Surface energy relative to the bulk and H2, electron affinity, minimum direct gap and ionisation energy for a set of films with (11-20) faces

Each row of the table below is one of 6 films with (11-20) faces. The columns give the surface energy relative to the bulk and H2, electron affinity, minimum direct gap and ionisation energy, which we calculated with PBE in GPAW.

| crystal | crystal structure | film | surface energy against bulk and H2 (J/m²) | electron affinity (eV) | minimum direct gap (eV) | ionisation energy (eV) |
|---|---|---|---|---|---|---|
| Si5Sn(11-20) | P3m1 | 4.0 Å, H-capped | 0.1 | 3.1 | 2.060 | 5.1 |
| Si2Ge(11-20) | P3m1 | 5.9 Å, H-capped | 0.2 | 3.3 | 1.520 | 4.8 |
| SiGe(11-20) | wurtzite | 3.9 Å, H-capped | 0.2 | 2.6 | 3.188 | 5.5 |
| SiGe2Sn(11-20) | R3m | 8.4 Å, H-capped | 0.2 | 3.6 | 1.160 | 4.6 |
| SiGe3Sn2(11-20) | P3m1 | 4.2 Å, H-capped | 0.3 | 3.3 | 1.927 | 5.0 |
| Ge(11-20) | P6_3/mmc | 8.1 Å, H-capped | 0.4 | 3.4 | 1.492 | 4.7 |

Of all the crystals, SiGe(11-20) had the largest minimum direct gap (3.188 eV), while SiGe2Sn(11-20) had the smallest (1.160 eV). Here the ionisation energy and the minimum direct gap gave the same ranking. Every crystal held the same place in both orders.